For 14 crystals of the NiAs type we calculated the density, lattice parameter c and volume per atom with revPBE, using GPAW 26.7.0, and collected the results in the table below. The column with the mean atomic mass was not calculated. It is simply worked out from the chemical formula.

```
crystal  density (g/cm³)  mean atomic mass (u)  c (Å)  volume per atom (Å³)
SiC                3.851                 20.05  4.783                 8.645
SnSe               5.666                 98.84  7.516                28.965
ZrS                5.732                 61.64  7.092                17.858
YTe                5.976                108.25  7.726                30.080
TiSe               6.004                 63.42  6.851                17.541
ZrSe               6.980                 85.10  7.475                20.245
ZrTe               7.484                109.41  7.945                24.278
CoSe               7.645                 68.95  5.250                14.976
HfC               11.697                 95.25  5.794                13.522
TaCu              12.098                122.25  4.723                16.779
PtSn              12.341                156.90  5.535                21.111
IrSn              12.871                155.47  5.670                20.057
HfN               13.383                 96.25  5.479                11.942
WC                15.237                 97.93  5.766                10.672
```

YTe has the largest volume per atom in the table, at 30.080 Å³. The smallest volume per atom belongs to SiC, at 8.645 Å³. Across the table, a larger lattice parameter c tends to go with a larger volume per atom. TiSe and PtSn are an example where the tendency fails: the lattice parameter c of TiSe is larger (6.851 Å against 5.535 Å), and still its volume per atom, 17.541 Å³, is smaller than the 21.111 Å³ found for PtSn. Likewise, the lattice parameter c of WC (5.766 Å) is larger than the lattice parameter c of TaCu (4.723 Å), whereas the volume per atom of WC (10.672 Å³) is smaller than that of TaCu (16.779 Å³). The 3 crystals that contain carbon have a mean volume per atom of 10.946 Å³. The others have a mean of 20.348 Å³. PtSn and HfN have nearly the same lattice parameter c (5.535 Å and 5.479 Å) but clearly different volumes per atom: 21.111 Å³ and 11.942 Å³. Down one group of the periodic table, with everything else unchanged, the volume per atom rises step by step: ZrS 17.858 Å³, ZrSe 20.245 Å³, ZrTe 24.278 Å³.